All of the numbers in the following table come from calculations with CHGNet 0.3.0, run in the chgnet package. They give the distance to the site's neighbours and change in volume per atom of 11 point defects in crystals that contain oxygen.

| crystal | crystal structure | defect | mean distance to neighbours (Å) | change in volume (%) |
|---|---|---|---|---|
| Zr3HfO8 | Pmm2 | V-doped, cell of 24 atoms | 1.869 | -0.87 |
| LiNbO3 | R3c | 7.14% Te | 1.969 | -0.65 |
| LaYAl2O6 | R32 | Si-doped, cell of 40 atoms | 1.834 | -0.14 |
| ZrHf3O8 | Pmm2 | 3.12% N | 2.063 | 0.17 |
| AlInO3 | R3c | Ge-doped, cell of 40 atoms | 1.946 | 0.21 |
| SiGeO4 | Cmmm | 12.5% Sb | 1.976 | 3.06 |
| Li5TaO5 | C2/m | 20% F | 2.137 | 3.22 |
| YTiAl2O6 | R3 | 12.5% Pb | 2.471 | 5.05 |
| LiCrO2 | R-3m | P-doped, cell of 28 atoms | 2.330 | 5.33 |
| Mg3Zn2O5 | R-3m | Br-doped, cell of 40 atoms | 2.453 | 5.85 |
| SnSiO4 | P2_1 | Ta-doped, cell of 24 atoms | 1.990 | 10.50 |

If we sort the table by distance to the site's neighbours, YTiAl2O6 with 12.5% Pb comes out on top with 2.471 Å, and Si-doped LaYAl2O6 sits at the bottom with 1.834 Å. As a rule of thumb for this table, a larger distance to the site's neighbours mostly comes with a larger change in volume per atom, even if not every pair of crystals follows it. An exception can be found in YTiAl2O6 with 12.5% Pb and Ta-doped SnSiO4. With 2.471 Å, YTiAl2O6 with 12.5% Pb has a larger distance to the site's neighbours than Ta-doped SnSiO4 with 1.990 Å, yet its change in volume per atom (5.05 %) is smaller than the change in volume per atom of Ta-doped SnSiO4 (10.50 %). LiNbO3 with 7.14% Te and Ta-doped SnSiO4 are close in distance to the site's neighbours, at 1.969 Å and 1.990 Å, but they differ clearly in change in volume per atom, which is -0.65 % for LiNbO3 with 7.14% Te and 10.50 % for Ta-doped SnSiO4.